Net spin moment per atom, density, lattice parameter b and volume per atom in a set of crystals of space group Fmmm that contain boron

For 6 crystals of space group Fmmm that contain boron, the table lists the net spin moment per atom, density, lattice parameter b and volume per atom as computed with PBE. I ran all calculations in GPAW.

| crystal | net moment per atom (μB) | density (g/cm³) | b (Å) | volume per atom (Å³) |
|---|---|---|---|---|
| CoNiB | 0.234 | 8.1 | 7.020 | 8.723 |
| CoPdB | 0.351 | 9.3 | 7.314 | 10.517 |
| CoRuB | 0.508 | 9.3 | 7.266 | 10.112 |
| FeNiB | 0.642 | 7.7 | 7.055 | 8.958 |
| MnCoB | 0.752 | 7.8 | 7.060 | 8.892 |
| FeCoB | 0.986 | 7.8 | 7.053 | 8.910 |

- In general, the lattice parameter b is larger where the volume per atom is larger, although the trend is not strict.
- An exception is found for FeNiB and MnCoB: the volume per atom of FeNiB is larger (8.958 Å³ against 8.892 Å³), yet its lattice parameter b is smaller (7.055 Å against 7.060 Å).
- CoPdB shows the largest lattice parameter b in the table, 7.314 Å, while CoNiB shows the smallest, 7.020 Å.

PBE usually gives volumes slightly larger than measured, and hence densities slightly too low.